Longitudinal speed of sound and volume per atom of crystals of space group Pm

The table below lists the longitudinal speed of sound and volume per atom of 6 crystals of space group Pm, calculated with PBEsol in the unnamed plane-wave code. Calculations of this kind do not show whether all of these crystals can actually be made, and some of them exist only on paper.

```
crystal        longitudinal speed of sound (km/s)  volume per atom (Å³)
YSc4InN6                                     8.33                11.917
Ga7BP8                                       6.41                18.811
In2AsP                                       4.35                26.752
Lu3YO6                                       4.91                12.687
BaNa4SrCd2Sb4                                3.24                29.584
MgZn2CdTe4                                   3.52                30.753
```

The smallest volume per atom is obtained for YSc4InN6 (11.917 Å³) and the largest volume per atom for MgZn2CdTe4 (30.753 Å³). A higher longitudinal speed of sound mostly goes together with a smaller volume per atom in this table. A counterexample is given by Ga7BP8 and Lu3YO6. Although Ga7BP8 has the higher longitudinal speed of sound (6.41 km/s against 4.91 km/s), a larger volume per atom is obtained for it (18.811 Å³ against 12.687 Å³).